Table of density and mean nearest-neighbour distance for crystals that contain sodium

Each of the 8 crystals that contain sodium in the table was calculated with PET-MAD-S 1.6+D3(BJ) in UPET, and the rows give the resulting density and mean nearest-neighbour distance.

| crystal | structure | density (g/cm³) | mean nearest-neighbour distance (Å) |
|---|---|---|---|
| NaSb | P2_1/c | 4.2 | 3.020 |
| CsNa2CuTe2 | P4mm | 3.9 | 2.876 |
| NaInSe2 | R-3m | 5.2 | 2.815 |
| NaAgSe | P4/nmm | 5.1 | 2.800 |
| NaLiIn4Ag2S8 | C2 | 4.1 | 2.479 |
| NaScO2 | R-3m | 3.6 | 2.190 |
| Na8Ti3SnO12 | C2 | 4.0 | 2.078 |
| NaTaO3 | P4/mbm | 7.1 | 2.076 |

Of all crystals in the table, NaTaO3 has the highest density, at 7.1 g/cm³, and NaScO2 the lowest, at 3.6 g/cm³. In these data the mean nearest-neighbour distance does not follow the density in any evident way.